Calculated surface energy, mean nearest-neighbour distance and density of states near the Fermi level for films with (100) faces

This table holds calculated values of the surface energy, mean nearest-neighbour distance and density of states near the Fermi level for 14 films with (100) faces. The calculations were done in VASP at the PBEsol level.

\begin{tabular}{lrrrrr}
\hline
crystal & crystal structure & film & surface energy (J/m²) & mean nearest-neighbour distance (Å) & DOS within 0.2 eV of the Fermi level (states/eV per atom) \\
\hline
AlGa2Sb2As(100) & I-4m2 & 5.3 Å & 0.3 & 2.73 & 0.33 \\
Cu2As(100) & P4/nmm & 3.7 Å & 0.9 & 2.43 & 0.80 \\
InPd2Sb(100) & Pmn2\_1 & 5.9 Å & 1.1 & 2.63 & 0.56 \\
NiIrRuSi6(100) & Imm2 & 7.8 Å & 1.5 & 2.35 & 0.38 \\
GdAl3Cu(100) & I4mm & 8.3 Å & 1.5 & 2.55 & 0.64 \\
CaCo2P2(100) & I4/mmm & 3.8 Å & 1.6 & 2.26 & 0.91 \\
NiIrSi2(100) & Pmn2\_1 & 3.4 Å & 2.1 & 2.23 & 0.72 \\
Ta2N3(100) & Pnma & 8.2 Å & 2.1 & 2.02 & 0.27 \\
LaCo2B2(100) & I4/mmm & 5.3 Å & 2.5 & 2.11 & 0.68 \\
RuP(100) & Pnma & 8.2 Å & 2.5 & 2.31 & 0.79 \\
ZrTiN(100) & Pmn2\_1 & 6.3 Å & 2.5 & 2.03 & 1.03 \\
CoNiB2(100) & P2\_1/m & 11.1 Å & 2.9 & 1.92 & 0.59 \\
RuB2(100) & Pmmn & 7.1 Å & 2.9 & 1.88 & 0.29 \\
RuRe3(100) & Imm2 & 4.1 Å & 3.7 & 2.51 & 1.02 \\
\hline
\end{tabular}

AlGa2Sb2As(100) has the largest mean nearest-neighbour distance of the table, 2.73 Å. At the other end is RuB2(100), with 1.88 Å. There is a general tendency for the mean nearest-neighbour distance to be smaller in crystals whose surface energy is higher. Not every pair follows this. Although RuRe3(100) has a higher surface energy than Ta2N3(100) (3.7 J/m² against 2.1 J/m²), its mean nearest-neighbour distance is larger (2.51 Å against 2.02 Å).